Formation energy, mean nearest-neighbour distance and shear modulus across a set of crystals of space group C2/m

Listed below are formation energy, mean nearest-neighbour distance and shear modulus of 10 crystals of space group C2/m. Every value was calculated with MACE-MPA-0+D3(BJ) using MACE 0.3.16.

```
crystal,formation energy (eV/atom),mean nearest-neighbour distance (Å),shear modulus (GPa)
Sb4Te3S3,-0.2037,2.780,11.78
As2Se3,-0.1294,2.539,14.70
Ga2Se2S3,-0.4387,2.377,15.06
GaInS2,-0.6546,2.398,23.78
Ba2TaBiO6,-2.7746,2.186,41.66
Sr2TaBiO6,-2.7804,2.136,46.39
Ca2TaBiO6,-2.7695,2.100,50.92
ZrTiZn2O6,-2.5788,1.952,67.28
ScZn2Al2InO8,-2.5574,1.976,76.31
Sc3GaIn2N6,-0.9903,2.205,119.78
```

- As a rule, a larger mean nearest-neighbour distance goes with a lower shear modulus in this table.
- Sc3GaIn2N6 runs against this: its mean nearest-neighbour distance is larger than that of Ca2TaBiO6 (2.205 Å against 2.100 Å), yet its shear modulus, 119.78 GPa, is higher than the 50.92 GPa of Ca2TaBiO6.
- At the top of the range, Sc3GaIn2N6 reaches a shear modulus of 119.78 GPa. At the bottom stands Sb4Te3S3 with 11.78 GPa.